### Calculated band gaps of crystals that contain bismuth

Listed below are 13 crystals that contain bismuth together with their band gaps, as calculated with PBE using ABINIT 10.8.3. The column with the mean atomic mass is derived from the formula and not from any calculation.

| crystal | structure | band gap (eV) | mean atomic mass (u) |
|---|---|---|---|
| Na3BiSbCl9 | P3m1 | 2.54 | 51.34 |
| K3BiSbCl9 | P3m1 | 2.68 | 54.79 |
| Rb3BiSbCl9 | P3m1 | 2.76 | 64.73 |
| Ti4Al2BiSb | Pmm2 | 0.00 | 72.02 |
| Cs3BiSbCl9 | P3m1 | 2.83 | 74.89 |
| AgBiO2 | P6_3/mmc | 0.77 | 87.21 |
| LaBiS3 | P3m1 | 1.63 | 88.81 |
| Tl3BiSbCl9 | P3m1 | 2.62 | 90.21 |
| Rb3Bi | P6_3/mmc | 0.00 | 116.35 |
| InBi | P4/nmm | 0.00 | 161.90 |
| InBi | rock salt | 0.00 | 161.90 |
| SnPbBi2 | P3m1 | 0.00 | 185.97 |
| PtBi | NiAs type | 0.00 | 202.03 |

The mean atomic mass and the band gap tend to move in opposite directions: where the mean atomic mass is higher, the band gap is mostly smaller. The comparison of Cs3BiSbCl9 with Na3BiSbCl9 departs from the trend: the mean atomic mass is 74.89 u for Cs3BiSbCl9 and 51.34 u for Na3BiSbCl9, but the band gap is 2.83 eV and 2.54 eV, so Cs3BiSbCl9 has the larger value.